**Calculated elastic constant C11 and elastic constant C33 of crystals of space group P-3m1**

The table below lists the elastic constant C11 and elastic constant C33 of 6 crystals of space group P-3m1. All values were calculated with GFN1-xTB in tblite 0.8.0.

```
crystal   C11 (GPa)  C33 (GPa)
Ag3Br2Cl         71      57.87
SiSn5            83     100.37
SiSn             74     118.67
SiGe            138     153.69
V3WC4           369     381.08
Ti3CN2          402     402.89
```

Crystals with a higher elastic constant C33 mostly have a higher elastic constant C11 as well. The trend is not followed by SiSn and SiSn5. The elastic constant C33 of SiSn is higher (118.67 GPa, against 100.37 GPa for SiSn5), while the elastic constant C11 of SiSn, at 74 GPa, is lower than the 83 GPa of SiSn5. The 3 crystals that contain silicon have a mean elastic constant C11 of 98 GPa. For the others, the mean is 281 GPa.